Films with (010) faces that contain arsenic: electron affinity and band gap

Below are the electron affinity and band gap of 11 films with (010) faces that contain arsenic. All values come from HSE06 calculations run in VASP 6.6.1. All structures come from an earlier relaxation with PBEsol.

| crystal | crystal structure | film | electron affinity (eV) | band gap (eV) |
|---|---|---|---|---|
| Al2BAs2P(010) | – | 11 Å, P at the surface | 3.8 | 1.294 |
| Cd2BiAs(010) | – | 8 Å, Bi at the surface | 3.6 | 0.715 |
| Al5InAs6(010) | Cm | 18.3 Å | 4.1 | 1.549 |
| AlIn4Sb3As2(010) | Cm | 4.5 Å | 3.4 | 1.955 |
| AlGa2Sb2As(010) | Imm2 | 4.2 Å | 3.6 | 1.774 |
| RuAs2(010) | Pnnm | 12.3 Å | 4.6 | 0.905 |
| CdAs(010) | – | 8 Å, As at the surface | 3.7 | 1.269 |
| In3As2P(010) | Imm2 | 19.2 Å | 4.0 | 1.265 |
| Al4AsP3(010) | Cm | 5.9 Å | 5.0 | 0.990 |
| TaNbAs2(010) | Imm2 | 3.4 Å | 4.8 | 0.301 |
| Ga3SbAsP(010) | Imm2 | 4.1 Å | 3.5 | 1.640 |

Where the band gap is larger, the electron affinity is usually smaller. For Al5InAs6(010) and Cd2BiAs(010), things go the other way: Al5InAs6(010) leads in band gap with 1.549 eV against 0.715 eV, but its electron affinity is larger, at 4.1 eV compared with 3.6 eV. Ranked by electron affinity, Al4AsP3(010) stands at the top with 5.0 eV and AlIn4Sb3As2(010) at the bottom with 3.4 eV.